## Density of states near the Fermi level and change in volume per atom across point defects in crystals that contain niobium

For 13 point defects in crystals that contain niobium, the density of states near the Fermi level and change in volume per atom were calculated with PBEsol, using the unnamed code. The results are collected in the table that follows.

| crystal | crystal structure | defect | DOS within 0.4 eV of the Fermi level (states/eV per atom) | change in volume (%) |
|---|---|---|---|---|
| Nb2WSi3C6 | P3m1 | Sn-doped, cell of 48 atoms | 0.3 | 4.0 |
| Nb5Ge3B | P6_3/mcm | 16.7% Sb | 0.5 | 2.4 |
| Nb | bcc | 3.12% Ba | 1.3 | 1.8 |
| Hf2Ti5NbSi8 | Pmm2 | Y-doped, cell of 32 atoms | 0.6 | 1.7 |
| Ta4NbC4 | I4/m | B-doped, cell of 36 atoms | 0.4 | 0.5 |
| Nb6AlSiC4 | P-6m2 | B-doped, cell of 48 atoms | 0.4 | 0.3 |
| Nb2N | P-31m | Ta-doped, cell of 27 atoms | 0.4 | 0.0 |
| Zr3Hf2NbN6 | P3m1 | W-doped, cell of 48 atoms | 0.3 | -0.3 |
| NbAu2 | P6/mmm | Mo-doped, cell of 27 atoms | 0.4 | -0.3 |
| Nb3Ru | P4/mmm | Ti-doped, cell of 32 atoms | 0.7 | -0.3 |
| Nb4O5 | P4_2/nmc | 10% N | 0.4 | -0.4 |
| Nb3Ir | Pm-3n | Co-doped, cell of 32 atoms | 0.8 | -0.6 |
| TaNb3Se8 | P2/m | V-doped, cell of 24 atoms | 0.6 | -1.6 |

Within this set, density of states near the Fermi level and change in volume per atom vary without an evident link. For the 3 members of the table that contain silicon, the mean change in volume per atom comes to 2.0 %. The other crystals reach a mean of 0.1 %.